Listed are 14 crystals of space group F-43m that contain platinum with their lattice parameter a, maximum zone-centre phonon frequency without LO shift and minimum optical phonon frequency, as calculated in UPET with PET-OMat-S.

```
crystal   a (Å)  max. phonon at Γ, no LO shift (cm⁻¹)  min. optical phonon at Γ (cm⁻¹)
ErPt4Re    7.50                                258.23                            -57.2
CaZrPt4    7.59                                240.41                             13.3
AlCoAgPt   6.14                                237.27                            130.6
AlNiAgPt   6.15                                232.15                            120.9
TiCoPtMo   6.10                                230.11                            148.5
LiInPtPb   6.84                                228.46                             68.7
SrZrPt4    7.68                                222.28                             29.5
MnGaNiPt   6.03                                216.71                            103.9
MnAlPtSn   6.54                                210.44                             79.1
BaTiPt4    7.76                                205.01                            -82.0
BaZrPt4    7.79                                203.55                            -44.0
BaNbPt4    7.77                                202.43                            -71.0
CuAgPtSn   6.45                                151.14                             91.4
GdZnHgPt   6.91                                122.85                             36.4
```

- In minimum optical phonon frequency, the table spanned -82.0 cm⁻¹ (BaTiPt4) to 148.5 cm⁻¹ (TiCoPtMo).
- A tendency showed between lattice parameter a and minimum optical phonon frequency: as one rose, the other mostly fell.
- AlCoAgPt and MnGaNiPt did not fit the tendency. AlCoAgPt had the larger lattice parameter a, 6.14 Å against 6.03 Å, and still the higher minimum optical phonon frequency, 130.6 cm⁻¹ against 103.9 cm⁻¹.
- A mean minimum optical phonon frequency of -65.7 cm⁻¹ was found for the 3 crystals that contain barium, and of 69.6 cm⁻¹ for the others.

Negative values in the phonon table stood for imaginary frequencies. Where they appeared, the structure was not stable in the form given.